Using GPAW with local orbitals with PBE, we calculated the ionisation energy, minimum direct gap and surface energy of 7 films with (10-10) faces. Here are the numbers.

```
crystal      crystal structure    film  ionisation energy (eV)  minimum direct gap (eV)  surface energy (J/m²)
GaSb(10-10)           wurtzite   7.6 Å                     4.4                      0.8                    0.4
AlN(10-10)            P6_3/mmc  11.5 Å                     4.7                      1.8                    1.9
InP(10-10)            wurtzite  14.5 Å                     5.1                      0.9                    0.5
AlAs(10-10)           wurtzite  10.5 Å                     5.2                      1.7                    0.7
CdTe(10-10)           wurtzite  12.1 Å                     5.3                      1.3                    0.2
HgS(10-10)            wurtzite   7.4 Å                     5.6                      0.7                    0.2
CdS(10-10)            wurtzite  10.9 Å                     6.0                      1.5                    0.4
```

Looking at the minimum direct gap, AlN(10-10) comes out on top with 1.8 eV, and HgS(10-10) comes last with 0.7 eV. On the whole, the surface energy goes up with the minimum direct gap: where the minimum direct gap is larger, the surface energy is mostly higher too. For CdTe(10-10) against GaSb(10-10) it works the other way: the larger minimum direct gap belongs to CdTe(10-10) (1.3 eV against 0.8 eV), but the surface energy of CdTe(10-10) is lower (0.2 J/m² against 0.4 J/m²).